For 6 crystals that contain silicon, the minimum optical phonon frequency, maximum zone-centre phonon frequency without LO shift and mean nearest-neighbour distance given here come from r2SCAN+rVV10 calculations run in VASP.

| crystal | structure | min. optical phonon at Γ (cm⁻¹) | max. phonon at Γ, no LO shift (cm⁻¹) | mean nearest-neighbour distance (Å) |
|---|---|---|---|---|
| HfSiTe | P4/nmm | 65.36 | 331 | 2.757 |
| HfSiSe | P4/nmm | 95.54 | 342 | 2.670 |
| SiGeSn2 | P-4m2 | 60.88 | 347 | 2.617 |
| TaSiC2 | R3m | -68.47 | 824 | 1.778 |
| ZrSiC2 | R3m | -91.99 | 865 | 1.803 |
| SiHCl2 | P2_1/c | 34.91 | 2267 | 1.761 |

A larger mean nearest-neighbour distance generally goes with a lower maximum zone-centre phonon frequency without LO shift across these crystals. Compare ZrSiC2 with TaSiC2: the mean nearest-neighbour distance is 1.803 Å against 1.778 Å, while the maximum zone-centre phonon frequency without LO shift is 865 cm⁻¹ against 824 cm⁻¹, so the maximum zone-centre phonon frequency without LO shift of ZrSiC2 is higher despite its larger mean nearest-neighbour distance. A close mean nearest-neighbour distance, 1.778 Å against 1.761 Å, does not give TaSiC2 and SiHCl2 a close maximum zone-centre phonon frequency without LO shift, which is 824 cm⁻¹ against 2267 cm⁻¹. The mean nearest-neighbour distance ranges from 1.761 Å for SiHCl2 to 2.757 Å for HfSiTe. Phonon frequencies below zero in this table are imaginary frequencies. Their presence means the structure is not stable in this form.